**Data set of density and volume per atom for crystals that contain selenium**

Here you will find calculated values of the density and volume per atom for 11 crystals that contain selenium. The calculations were done with rev-vdW-DF2 in CP2K. The column with the mean atomic mass is derived from the formula of each crystal rather than calculated.

```
crystal	structure	mean atomic mass (u)	density (g/cm³)	volume per atom (Å³)
IrSe2	CdI2 type	117	9.58	20.236
Pt4TeSe4S3	Pm	110	8.48	21.539
TaW3Se2S6	Imm2	90	7.85	19.095
HfSe2	Pa-3	112	7.80	23.878
PdSe2	Pa-3	88	7.14	20.503
PdSe2	Pbca	88	7.14	20.505
ZrHf3Se8	C2/m	105	6.87	25.355
SnPbTeSe	P4/mmm	133	6.85	32.269
TaNb2MoSe8	Pmm2	91	6.83	22.182
GaSbTe2Se	Imm2	105	6.14	28.417
ZrTiSe2S2	P3m1	60	4.48	22.290
```

Looking at the volume per atom and the density side by side, one tends to fall as the other rises. SnPbTeSe and ZrTiSe2S2 go against this tendency. The volume per atom of SnPbTeSe (32.269 Å³) is larger than that of ZrTiSe2S2 (22.290 Å³), yet its density (6.85 g/cm³) is higher than the density of ZrTiSe2S2 (4.48 g/cm³). The heavier atoms of SnPbTeSe account for its higher density. At 133 u on average against 60 u for ZrTiSe2S2, they outweigh the effect of the larger volume per atom in SnPbTeSe. Among the crystals, 3 contain tellurium. Their mean volume per atom is 27.408 Å³, compared with 21.755 Å³ for the others.